Computed values of minimum direct gap and mean nearest-neighbour distance for crystals that contain carbon

The table below lists the minimum direct gap and mean nearest-neighbour distance of 13 crystals that contain carbon, as calculated with optB88-vdW in VASP. Unlike the other columns, the mean atomic mass is obtained from the formula alone and was not calculated.

```json
[
  {"crystal": "HfC", "structure": "zinc blende", "minimum direct gap (eV)": 0.31, "mean atomic mass (u)": 95.25, "mean nearest-neighbour distance (Å)": 2.18},
  {"crystal": "K2PtC2", "structure": "P-3m1", "minimum direct gap (eV)": 1.02, "mean atomic mass (u)": 59.46, "mean nearest-neighbour distance (Å)": 2.10},
  {"crystal": "SiC", "structure": "wurtzite", "minimum direct gap (eV)": 4.08, "mean atomic mass (u)": 20.05, "mean nearest-neighbour distance (Å)": 1.89},
  {"crystal": "Al4C3", "structure": "R-3m", "minimum direct gap (eV)": 2.16, "mean atomic mass (u)": 20.57, "mean nearest-neighbour distance (Å)": 1.97},
  {"crystal": "GeC", "structure": "wurtzite", "minimum direct gap (eV)": 2.64, "mean atomic mass (u)": 42.32, "mean nearest-neighbour distance (Å)": 2.01},
  {"crystal": "GeCO4", "structure": "I-4", "minimum direct gap (eV)": 4.69, "mean atomic mass (u)": 24.77, "mean nearest-neighbour distance (Å)": 1.47},
  {"crystal": "Ga4SeC2S", "structure": "I-4", "minimum direct gap (eV)": 1.47, "mean atomic mass (u)": 51.74, "mean nearest-neighbour distance (Å)": 2.12},
  {"crystal": "SiC", "structure": "P6_3mc", "minimum direct gap (eV)": 3.49, "mean atomic mass (u)": 20.05, "mean nearest-neighbour distance (Å)": 1.89},
  {"crystal": "Al4SeC2S", "structure": "I-4", "minimum direct gap (eV)": 1.59, "mean atomic mass (u)": 30.37, "mean nearest-neighbour distance (Å)": 2.09},
  {"crystal": "In4SeC2S", "structure": "I-4", "minimum direct gap (eV)": 0.30, "mean atomic mass (u)": 74.29, "mean nearest-neighbour distance (Å)": 2.32},
  {"crystal": "CO2", "structure": "Cmce", "minimum direct gap (eV)": 7.05, "mean atomic mass (u)": 14.67, "mean nearest-neighbour distance (Å)": 1.17},
  {"crystal": "Se2C", "structure": "Cmce", "minimum direct gap (eV)": 1.92, "mean atomic mass (u)": 56.65, "mean nearest-neighbour distance (Å)": 1.71},
  {"crystal": "CO2", "structure": "Pbcn", "minimum direct gap (eV)": 6.49, "mean atomic mass (u)": 14.67, "mean nearest-neighbour distance (Å)": 1.17}
]
```

A tendency can be seen in the table: where the minimum direct gap is larger, the mean nearest-neighbour distance is usually smaller. If GeC is compared with Se2C, the tendency is seen to be reversed. The minimum direct gap of GeC (2.64 eV) is larger than that of Se2C (1.92 eV), whereas its mean nearest-neighbour distance (2.01 Å) is larger than that of Se2C (1.71 Å). The series Al4SeC2S 2.09 Å, Ga4SeC2S 2.12 Å, In4SeC2S 2.32 Å may be considered. A single element is replaced by the next one down its group each time, and the mean nearest-neighbour distance is found to increase at every step.